**Calculated values: band gaps of crystals of space group Fddd**

The table lists the calculated band gaps of 11 crystals of space group Fddd, obtained with PBEsol in GPAW 26.7.0. The calculations use structures previously relaxed with PBE. The mean atomic mass is not computed but derived from the chemical formula.

```
crystal,band gap (eV),mean atomic mass (u)
Na2SO4,4.9,20
Na2SeO4,3.3,27
Na2TeO4,2.2,34
YHO,2.0,35
InHO,1.8,44
Na2PtO3,1.4,48
InOF,1.2,50
TiSi2,0.0,35
WSi2,0.0,80
InBrO,0.0,70
AuHO,0.0,71
```

A higher mean atomic mass mostly goes with a smaller band gap. One exception is Na2PtO3, whose mean atomic mass (48 u) is higher than that of TiSi2 (35 u) while its band gap (1.4 eV) is larger than that of TiSi2 (0.0 eV).

The band gap drops at each step along Na2SO4 4.9 eV, Na2SeO4 3.3 eV, Na2TeO4 2.2 eV, in which one element moves down its group. For the 4 crystals that contain sodium, the mean band gap is 3.0 eV, compared with 0.7 eV for the rest.